# Log entry, crystals that contain osmium: mean nearest-neighbour distance and maximum zone-centre phonon frequency without LO shift

This table holds the mean nearest-neighbour distance and maximum zone-centre phonon frequency without LO shift for 7 crystals that contain osmium. None of it is measured: the numbers were computed with PBE, using VASP 6.6.1.

| crystal | structure | mean nearest-neighbour distance (Å) | max. phonon at Γ, no LO shift (cm⁻¹) |
|---|---|---|---|
| HfOs | CsCl type | 2.818 | 149.9 |
| Pt2Os | Immm | 2.726 | 167.0 |
| Ni3Os | I4/mmm | 2.543 | 265.8 |
| OsSe2 | Pa-3 | 2.498 | 263.1 |
| OsAs2 | Pnnm | 2.468 | 311.8 |
| OsP2 | Pnnm | 2.289 | 523.6 |
| OsO3 | ReO3 type | 1.887 | 729.1 |

Where the mean nearest-neighbour distance is larger, the maximum zone-centre phonon frequency without LO shift is usually lower. For Ni3Os and OsSe2 the rule breaks down. The mean nearest-neighbour distance is 2.543 Å for Ni3Os and 2.498 Å for OsSe2, while the maximum zone-centre phonon frequency without LO shift is 265.8 cm⁻¹ for Ni3Os and 263.1 cm⁻¹ for OsSe2, so the maximum zone-centre phonon frequency without LO shift of Ni3Os is higher. Of all the entries, OsO3 has the highest maximum zone-centre phonon frequency without LO shift, at 729.1 cm⁻¹, and HfOs has the lowest, at 149.9 cm⁻¹.